**Crystals of space group R3m: mean nearest-neighbour distance and elastic constant C13**

Using UPET with PET-MAD-S 1.6, we computed the mean nearest-neighbour distance and elastic constant C13 of 8 crystals of space group R3m. The table gives the values.

```
crystal     mean nearest-neighbour distance (Å)  C13 (GPa)
AlIn4N5                                    2.07         86
ZrHfN2                                     2.12        134
SiGe9                                      2.44         33
CaAg4SbP                                   2.76         34
Hf2Si3C5                                   1.94         94
ScBN2                                      1.70        130
Al2GaInBP5                                 2.27         43
Al3In2P4N                                  2.28         48
```

The largest mean nearest-neighbour distance in the table was found for CaAg4SbP, at 2.76 Å. The smallest mean nearest-neighbour distance was that of ScBN2, at 1.70 Å. On the whole, the mean nearest-neighbour distance tended to be smaller where the elastic constant C13 was higher. ZrHfN2 and Hf2Si3C5 went against the tendency. The elastic constant C13 was higher for ZrHfN2 (134 GPa) than for Hf2Si3C5 (94 GPa), while the mean nearest-neighbour distance of ZrHfN2 (2.12 Å) was larger than that of Hf2Si3C5 (1.94 Å).